**Band gap and effective electron mass of crystals that contain scandium, calculated values**

For 9 crystals that contain scandium, the band gap and effective electron mass given below were calculated at the SCAN level using VASP 6.6.1. All calculations start from geometries previously relaxed with PBEsol.

| crystal | band gap (eV) | electron mass (mₑ) |
|---|---|---|
| ScBiH6 (Fm-3m) | 2.1 | 1.2 |
| NaScO2 (R-3m) | 4.6 | 1.1 |
| ScAl5N6 (P3m1) | 3.4 | 1.0 |
| LaScCdO4 (I4mm) | 1.2 | 0.7 |
| ScGaN2 (R-3m) | 1.2 | 0.4 |
| YScGaN3 (P3m1) | 1.2 | 0.4 |
| Sc3Al2N5 (R-3m) | 0.9 | 0.4 |
| Sc3InN4 (I4/mmm) | 1.0 | 0.3 |
| ScInN2 (P4/mmm) | 1.0 | 0.1 |

The largest band gap in the table belongs to NaScO2 (4.6 eV). The smallest belongs to Sc3Al2N5 (0.9 eV). Effective electron mass and band gap broadly go together in this set, with a larger effective electron mass usually matched by a larger band gap. The tendency does not hold for Sc3Al2N5 and Sc3InN4. Although Sc3Al2N5 has a larger effective electron mass (0.4 mₑ, against 0.3 mₑ for Sc3InN4), its band gap of 0.9 eV is smaller than the 1.0 eV of Sc3InN4.